For 9 crystals of three elements, this entry gives volume per atom and density as obtained from PBEsol+D3 calculations in SIESTA. Unlike the other columns, the mean atomic mass requires no calculation beyond the formula.

```
crystal,volume per atom (Å³),mean atomic mass (u),density (g/cm³)
LaAlO3 (R-3c),10.705,43,6.636
MgZn2O3 (Imm2),11.767,34,4.776
Si2GeO6 (C222),14.488,25,2.863
Lu2SO2 (Ima2),15.929,83,8.632
LiInSi (half-Heusler),19.726,50,4.205
GaAlAs2 (P3m1),22.787,62,4.492
Sb4Se3S3 (C2/m),24.716,82,5.510
Ga3In2As5 (I-4m2),24.872,81,5.431
BiSI (Pnma),28.307,123,7.195
```

Crystals with a higher mean atomic mass tend to have a larger volume per atom as well. Compared with Si2GeO6, LaAlO3 has a higher mean atomic mass, 43 u against 25 u. Even so, its volume per atom of 10.705 Å³ is smaller than that of Si2GeO6, 14.488 Å³. Likewise, Lu2SO2 has a higher mean atomic mass than GaAlAs2 (83 u compared with 62 u), while its volume per atom is smaller, at 15.929 Å³ against 22.787 Å³.